Calculated data: maximum atomic spin moment and mean nearest-neighbour distance of 15 single layers. Method: rVV10. Program: unnamed code.

```
crystal	max. spin moment of an atom (μB)	mean nearest-neighbour distance (Å)
CoC2S2N2	0.8	1.4102
NiIClO8	1.5	1.6793
VMoO5	0.6	1.7293
CoMoTeO6	2.6	1.8741
MnCrAl2Cl4O4	3.2	2.0495
NiPS4	0.6	2.1052
Fe2P2Se3S3	3.3	2.2046
MnCl3	3.4	2.2798
CrCl3	2.6	2.3682
TiGaCl6	0.6	2.4199
CoCl2	2.5	2.4562
CrSe2	2.4	2.5113
CrSiTe3	3.0	2.5569
Nb3ReSe8	0.3	2.5993
FeBr2	3.5	2.6397
```

Sorting by maximum atomic spin moment does not put the mean nearest-neighbour distance in any clear order. FeBr2 has the largest mean nearest-neighbour distance in the table, 2.6397 Å. CoC2S2N2 has the smallest mean nearest-neighbour distance, 1.4102 Å.